# Films with (001) faces: electron affinity, ionisation energy and minimum direct gap

We calculated the electron affinity, ionisation energy and minimum direct gap of 16 films with (001) faces. The method was PBE, and the runs were done in VASP 6.6.1. One point on the geometry. The structures come from an earlier relaxation with PBEsol.

```
crystal	crystal structure	film	electron affinity (eV)	ionisation energy (eV)	minimum direct gap (eV)
La2O3(001)	P-3m1	18.1 Å	1.47	5.461	4.040
InSb(001)	Pa-3	4.0 Å	3.71	5.077	1.413
Sc2AlN3(001)	Immm	9.2 Å	2.40	3.276	0.879
SnF2(001)	P4_12_12	10.3 Å	2.50	5.409	2.910
Ca3In2As4(001)	Pnnm	8.7 Å	3.60	4.039	0.438
RuP4(001)	P-1	18.6 Å	4.63	5.040	0.468
ZrTiO4(001)	I4_1/a	5.2 Å	4.13	7.363	3.230
Bi2O3(001)	Pccn	11.2 Å	3.80	5.534	1.731
SiO2(001)	P4_12_12	5.2 Å	4.62	7.899	3.287
PbF2(001)	P2_12_12_1	16.1 Å	2.27	6.419	4.294
Na3SbSe4(001)	I-43m	14.8 Å	4.48	5.647	1.171
SiGe(001)	C2/c	11.1 Å, H-capped	3.68	4.832	1.155
HfTiO4(001)	P2/c	5.0 Å	3.16	6.013	2.850
HfSO(001)	P2_13	8.4 Å	2.89	5.076	2.338
MgSnS2(001)	–	10 Å, Sn at the surface	3.57	4.243	0.677
Sr2TiO4(001)	I4/mmm	18.8 Å	1.99	4.018	2.144
```

In the table, PbF2(001) has the largest minimum direct gap. That value is 4.294 eV. At the other end sits Ca3In2As4(001), with 0.438 eV. The minimum direct gap and the ionisation energy tend to move together. A larger minimum direct gap usually comes with a higher ionisation energy. There can be exceptions. Not every pair follows this. For HfSO(001), the minimum direct gap is 2.338 eV, above the 1.171 eV of Na3SbSe4(001). But the ionisation energy of HfSO(001) is 5.076 eV, which is lower than the 5.647 eV of Na3SbSe4(001). Take the 7 crystals that contain oxygen as one group. Their minimum direct gap averages 2.803 eV. Everything else averages 1.489 eV.